## Summary of work function and density of states near the Fermi level for films that contain tin

The table below gives the calculated work function and density of states near the Fermi level of 11 films that contain tin, obtained with WC in GPAW. Relaxation of the structures had been done with PBEsol ahead of these runs.

```
crystal	crystal structure	film	work function (eV)	DOS within 0.2 eV of the Fermi level (states/eV per atom)
Li2AgSn2(001)	I4_1/amd	5.0 Å	3.32	0.64
In3AuSn(010)	Cm	7.0 Å	4.09	0.40
Si2Sn9(001)	–	9 Å, Si at the surface	4.12	0.48
SnPb(100)	Pmma	11.9 Å	4.13	0.41
In2Pt3Sn4(111)	–	11 Å, In at the surface	4.22	0.45
CdSnSe2(110)	P4/mmm	11.6 Å	4.29	0.19
In8Cu3Ag3Sn4(100)	–	10 Å, Sn at the surface	4.30	0.48
Sn9As2(001)	–	9 Å, As at the surface	4.32	0.63
Al3Ga5Au5Sn2(110)	–	11 Å, Sn at the surface	4.37	0.36
CuAg2Sn(100)	Pmn2_1	9.2 Å	4.59	0.25
FeRu2Sn(110)	Heusler	8.7 Å	4.67	1.04
```

Of these crystals, FeRu2Sn(110) has the largest work function, at 4.67 eV, whilst Li2AgSn2(001) has the smallest work function, at 3.32 eV. In this table there is no clear relation between work function and density of states near the Fermi level. Although their work functions are close, at 4.29 eV for CdSnSe2(110) and 4.32 eV for Sn9As2(001), the densities of states near the Fermi level differ clearly: 0.19 states/eV per atom against 0.63 states/eV per atom.